The table below lists the band gap and ionisation energy of 16 films with (11-20) faces, as calculated with PBEsol in SIESTA 5.4.2. A prior relaxation with r2SCAN provided the crystal structures on which these calculations are based.

\begin{tabular}{lrrrr}
\hline
crystal & crystal structure & film & band gap (eV) & ionisation energy (eV) \\
\hline
MgZn4SeS4(11-20) & R3m & 5.8 Å & 2.73 & 5.8 \\
AlGa3InP5(11-20) & R3m & 3.9 Å & 1.98 & 5.6 \\
Ga3AlAs4(11-20) & P3m1 & 4.0 Å & 1.89 & 5.5 \\
Al2In2P3N(11-20) & P3m1 & 3.8 Å & 2.11 & 5.5 \\
KMgNiIO6(11-20) & P312 & 10.4 Å & 0.34 & 5.4 \\
In3AsP2(11-20) & P3m1 & 4.2 Å & 1.80 & 5.2 \\
Zn4HgTe5(11-20) & R3m & 8.7 Å & 1.65 & 5.2 \\
GaInP2(11-20) & R3m & 6.0 Å & 0.55 & 5.2 \\
In5P3N2(11-20) & R3m & 7.8 Å & 0.70 & 5.1 \\
InAlN2(11-20) & R3m & 8.3 Å & 0.83 & 5.0 \\
BaRu2O6(11-20) & P-31m & 5.3 Å & 0.39 & 4.9 \\
B2PN(11-20) & R3m & 8.7 Å & 0.20 & 4.9 \\
Ga2In3Sb2As3(11-20) & R3m & 6.5 Å & 0.35 & 4.8 \\
Ga4BSb2As3(11-20) & R3m & 8.0 Å & 0.62 & 4.7 \\
Al3GaBiAs3(11-20) & R3m & 8.3 Å & 0.81 & 4.7 \\
SrAlSnH(11-20) & P3m1 & 8.9 Å & 0.43 & 3.7 \\
\hline
\end{tabular}

Comparing the columns shows that a higher ionisation energy mostly accompanies a larger band gap, even if the pattern has exceptions. The tendency does not hold for Al3GaBiAs3(11-20) and KMgNiIO6(11-20). Here the crystal with the larger band gap is Al3GaBiAs3(11-20) (0.81 eV against 0.34 eV), but the ionisation energy of Al3GaBiAs3(11-20) (4.7 eV) is lower than that of KMgNiIO6(11-20) (5.4 eV). Another case that does not follow the tendency involves SrAlSnH(11-20) and B2PN(11-20). The band gap of SrAlSnH(11-20) is larger (0.43 eV against 0.20 eV), but its ionisation energy of 3.7 eV is lower than that of B2PN(11-20), which is 4.9 eV. Among all entries, MgZn4SeS4(11-20) shows the highest ionisation energy and SrAlSnH(11-20) the lowest ionisation energy, with values of 5.8 eV and 3.7 eV respectively.